Here we collect 11 films with (110) faces. For each one the table gives the minimum direct gap and surface energy, calculated with PBE using CP2K.

<table>
<tr><th>crystal</th><th>crystal structure</th><th>film</th><th>minimum direct gap (eV)</th><th>surface energy (J/m²)</th></tr>
<tr><td>Na2BrF(110)</td><td>P4/mmm</td><td>11.2 Å</td><td>4.409</td><td>−0.07</td></tr>
<tr><td>ZnTe(110)</td><td>zinc blende</td><td>8.7 Å</td><td>1.878</td><td>0.23</td></tr>
<tr><td>KCl(110)</td><td>rock salt</td><td>11.3 Å</td><td>4.247</td><td>0.26</td></tr>
<tr><td>LiAgF2(110)</td><td>I-42d</td><td>9.2 Å</td><td>1.911</td><td>0.32</td></tr>
<tr><td>Li3PSe2S2(110)</td><td>Fmm2</td><td>11.6 Å</td><td>2.163</td><td>0.32</td></tr>
<tr><td>InSb(110)</td><td>zinc blende</td><td>11.7 Å</td><td>0.520</td><td>0.36</td></tr>
<tr><td>SrTe(110)</td><td>rock salt</td><td>4.7 Å</td><td>2.072</td><td>0.51</td></tr>
<tr><td>BaS(110)</td><td>rock salt</td><td>20.2 Å</td><td>1.922</td><td>0.68</td></tr>
<tr><td>In2Ge2O7(110)</td><td>C2/m</td><td>16.0 Å</td><td>1.556</td><td>0.77</td></tr>
<tr><td>BAs(110)</td><td>zinc blende</td><td>11.8 Å</td><td>1.300</td><td>1.44</td></tr>
<tr><td>ScN(110)</td><td>rock salt</td><td>6.4 Å</td><td>1.137</td><td>2.49</td></tr>
</table>

Na2BrF(110) comes out on top in minimum direct gap, at 4.409 eV, while InSb(110) sits at the bottom with 0.520 eV. Crystals with a higher surface energy tend to have a smaller minimum direct gap, though not in every case. Not every pair follows this. For SrTe(110) the surface energy is 0.51 J/m² and the minimum direct gap is 2.072 eV. For ZnTe(110) they are 0.23 J/m² and 1.878 eV. So the higher surface energy here comes with the larger minimum direct gap.